The band gaps of 16 crystals that contain caesium are given below. These values come from calculations with rSCAN in GPAW. The geometries used here come from an earlier relaxation with PBEsol. The calculations do not produce the mean atomic mass. That value is fixed by the composition of each crystal.

| crystal | structure | band gap (eV) | mean atomic mass (u) |
|---|---|---|---|
| CsNaPb2I6 | P4/mmm | 1.5 | 133.17 |
| CsRbSnI6 | F-43m | 0.2 | 122.05 |
| Cs2NaScI6 | Fm-3m | 2.6 | 109.52 |
| CsRbSnI3Br3 | C2 | 0.9 | 106.39 |
| Cs2Pb2Br3Cl3 | Pmmm | 1.9 | 102.63 |
| Cs2Se3 | Cmc2_1 | 1.0 | 100.55 |
| Cs3RbSe6 | Cm | 0.9 | 95.80 |
| CsSrBr3 | Pnma | 5.3 | 92.05 |
| Cs3Cu8Se6 | C2/m | 0.0 | 81.23 |
| Cs2CdPbCl6 | P4/mmm | 1.5 | 79.81 |
| CsCuO | Cmcm | 1.3 | 70.82 |
| Cs2InAgCl6 | Fm-3m | 1.4 | 70.12 |
| Cs4HfTiCl12 | R-3m | 2.7 | 65.74 |
| Cs2GeCl6 | Fm-3m | 2.5 | 61.24 |
| Cs2CdSe2O6 | R-3m | 4.4 | 57.47 |
| CsC8 | P6/mmm | 0.0 | 25.44 |

Some crystals here contain rubidium, namely 3 of them. Their band gap averages 0.7 eV. The rest average 2.0 eV. Does the band gap follow the mean atomic mass? For these crystals, no clear pattern emerges.